The table lists the density, volume per atom and formation energy of 10 crystals that contain silicon, calculated with AM05 in VASP.

```
crystal        structure  density (g/cm³)  volume per atom (Å³)  formation energy (eV/atom)
Ti3Co3SiGe2          P-6             6.99                  13.0                       −0.74
WMoSi4                P2             8.25                  13.2                       −0.54
TiWMo2Si8          I-4m2             6.74                  13.3                       −0.60
Hf3Co3Si2Ge          P-6            10.95                  14.2                       −0.83
Pd2SiGe           P4/mmm             8.92                  14.6                       −0.40
Ti2SiGe             Immm             5.51                  14.8                       −0.59
Pt4Si3Ge          Cmc2_1            12.86                  15.1                       −0.69
PtSi         zinc blende             9.57                  19.4                       −0.35
Si2Ge5Sn            P3m1             4.72                  23.6                        0.06
CdSiAs2            I-42d             5.05                  23.9                       −0.11
```

Where the volume per atom is larger, the formation energy is mostly higher too. Pt4Si3Ge goes against this: its volume per atom is larger than that of WMoSi4 (15.1 Å³ against 13.2 Å³), yet its formation energy is lower (−0.69 eV/atom against −0.54 eV/atom). Formation energy ranges from −0.83 eV/atom for Hf3Co3Si2Ge to 0.06 eV/atom for Si2Ge5Sn.